### Sheets that contain sulfur: interlayer binding energy, layer spacing and mean nearest-neighbour distance

This entry collects calculated values of the interlayer binding energy, layer spacing and mean nearest-neighbour distance for 7 sheets that contain sulfur. All calculations were carried out in SevenNet 0.13.0 at the SevenNet-l3i5+D3(BJ) level.

| crystal | form | binding energy of the two layers (J/m²) | layer spacing (Å) | mean nearest-neighbour distance (Å) |
|---|---|---|---|---|
| SnS2 | parallel, S over Sn | 0.32 | 5.91 | 2.58 |
| GeSeS | parallel, Se over Ge | 0.31 | 5.92 | 2.48 |
| MoSeS | turned 180°, S over a hollow | 0.53 | 6.09 | 2.45 |
| WS2 | turned 180°, S over S | 0.41 | 6.48 | 2.41 |
| Ga2SeS | turned 180°, Se over Ga | 0.29 | 7.83 | 2.41 |
| Al2SeS | parallel, Se over a hollow | 0.21 | 7.94 | 2.39 |
| InS | turned 180°, S over a hollow | 0.25 | 8.24 | 2.53 |

The interlayer binding energy and the layer spacing tend to move in opposite directions: where the interlayer binding energy is higher, the layer spacing is mostly smaller. An exception is MoSeS compared with SnS2: its interlayer binding energy is higher, 0.53 J/m² against 0.32 J/m², yet its layer spacing, 6.09 Å, is larger than the 5.91 Å of SnS2. Among the crystals listed, InS has the largest layer spacing, at 8.24 Å, and SnS2 the smallest, at 5.91 Å.